Table of elastic constant C33, Poisson's ratio, band gap and volume per atom for crystals that contain tin

The following table contains calculated values: the elastic constant C33, Poisson's ratio, band gap and volume per atom of 15 crystals that contain tin, obtained with rev-vdW-DF2 in CP2K 2026.2.

| crystal | C33 (GPa) | Poisson's ratio | band gap (eV) | volume per atom (Å³) |
|---|---|---|---|---|
| SnC3 (P-4m2) | 454.64 | 0.276 | 0.4 | 10.5 |
| Sn5Te4Se (I4/mmm) | 118.22 | 0.232 | 0.0 | 32.6 |
| Sn2TeS (P4/mmm) | 116.64 | 0.246 | 0.0 | 30.0 |
| Sn2TeSe (P4/mmm) | 115.69 | 0.245 | 0.0 | 31.1 |
| Sn2Pb2TeSe2S (P4/mmm) | 115.32 | 0.259 | 0.0 | 30.2 |
| GeSn (wurtzite) | 98.60 | 0.242 | 0.0 | 30.2 |
| SnBiSbTe4 (R3m) | 41.05 | 0.237 | 0.3 | 34.6 |
| TaPtSnS6 (P3m1) | 38.35 | 0.238 | 0.0 | 20.4 |
| HfSnS4 (P3m1) | 36.16 | 0.249 | 1.0 | 22.9 |
| HfSnSe4 (P-3m1) | 33.96 | 0.248 | 0.4 | 26.3 |
| PtSnS4 (P3m1) | 33.11 | 0.252 | 0.6 | 21.3 |
| PtSnS4 (P-3m1) | 29.25 | 0.240 | 0.5 | 20.9 |
| ZnSnS2 (R3m) | 28.34 | 0.277 | 1.0 | 25.3 |
| SiSnC2 (P-6m2) | 25.48 | 0.352 | 0.5 | 17.6 |
| Pt2SnS6 (P-31m) | 24.92 | 0.259 | 0.9 | 20.9 |

The elastic constant C33 ranges from 24.92 GPa for Pt2SnS6 to 454.64 GPa for SnC3. As the elastic constant C33 increases, the band gap mostly decreases. An exception is SnC3. Its elastic constant C33 of 454.64 GPa exceeds the 98.60 GPa of GeSn, but its band gap, 0.4 eV, is larger than that of GeSn, 0.0 eV.